### Mean nearest-neighbour distance, formation energy and effective hole mass of crystals of three elements

Listed below are the mean nearest-neighbour distance, formation energy and effective hole mass of 10 crystals of three elements. The values were calculated with VASP 6.6.1 at the r2SCAN level.

| crystal | mean nearest-neighbour distance (Å) | formation energy (eV/atom) | hole mass (mₑ) |
|---|---|---|---|
| NbInC2 (P6_3mc) | 2.058 | 0.33 | 0.638 |
| CdSnP2 (P-4m2) | 2.544 | -0.14 | 0.106 |
| ZnSiN2 (Pna2_1) | 1.813 | -1.01 | 1.173 |
| Sr4Sb2O (I4/mmm) | 2.861 | -1.83 | 0.316 |
| Ta2Pb3O8 (C2) | 1.991 | -2.22 | 1.317 |
| Sr4SeS3 (Pm-3m) | 3.054 | -2.43 | 0.527 |
| Li3NbO4 (I-42m) | 1.899 | -2.65 | 2.203 |
| Sr3Ga2O6 (I4/mmm) | 2.079 | -2.68 | 1.120 |
| ZnBe2F6 (C222) | 1.584 | -3.13 | 3.817 |
| LuTaO4 (P2/c) | 1.972 | -3.55 | 2.005 |

Crystals with a larger mean nearest-neighbour distance tend to show a smaller effective hole mass. This tendency is not followed by Sr4SeS3 and CdSnP2. Although the mean nearest-neighbour distance of Sr4SeS3 is larger (3.054 Å against 2.544 Å), its effective hole mass of 0.527 mₑ is larger than the 0.106 mₑ of CdSnP2. With 3.817 mₑ, the effective hole mass of ZnBe2F6 is the largest in the set. The smallest effective hole mass, 0.106 mₑ, is calculated for CdSnP2. When the crystals are divided according to whether they contain strontium, mean effective hole masses of 0.654 mₑ (for the 3 that do) and 1.608 mₑ (for the others) are obtained.